Listed are 13 crystals of three elements with their Poisson's ratio, elastic constant C44, bulk modulus and density, each calculated with MACE-MPA-0 in MACE.

```
crystal	structure	Poisson's ratio	C44 (GPa)	bulk modulus (GPa)	density (g/cm³)
NiSnSb	half-Heusler	0.4116	6.1	81	7.606
Na3LiCl4	P-43m	0.4011	7.5	19	1.594
Y2Te2Se	P-6m2	0.3283	10.9	41	4.644
TlCuS2	P-4m2	0.3493	17.7	52	6.011
MgCu5O6	P3m1	0.4303	18.0	129	5.180
LiAgO	P4/mmm	0.2679	27.5	78	5.865
Cd6SeS5	P-3m1	0.3109	30.7	68	5.931
GaInS3	P6_3/mmc	0.3430	33.1	79	4.334
PaBaO3	cubic perovskite	0.2864	43.2	104	7.680
Ru4WMo3	P-6m2	0.3617	71.4	276	12.175
TaNb5N6	P-6	0.3620	101.2	329	8.781
AlFe3C	Pm-3m	0.2676	106.2	215	6.526
ScHf4N5	I4/m	0.2660	135.8	271	11.896
```

On the whole, the density rises with the bulk modulus, though not in every case. A counterexample is MgCu5O6, whose bulk modulus of 129 GPa is higher than the 52 GPa of TlCuS2, while its density, 5.180 g/cm³, is lower than the 6.011 g/cm³ found for TlCuS2. GaInS3 likewise departs from the trend. With a higher bulk modulus than Cd6SeS5 (79 GPa against 68 GPa), it has a density that is lower, 4.334 g/cm³ against 5.931 g/cm³.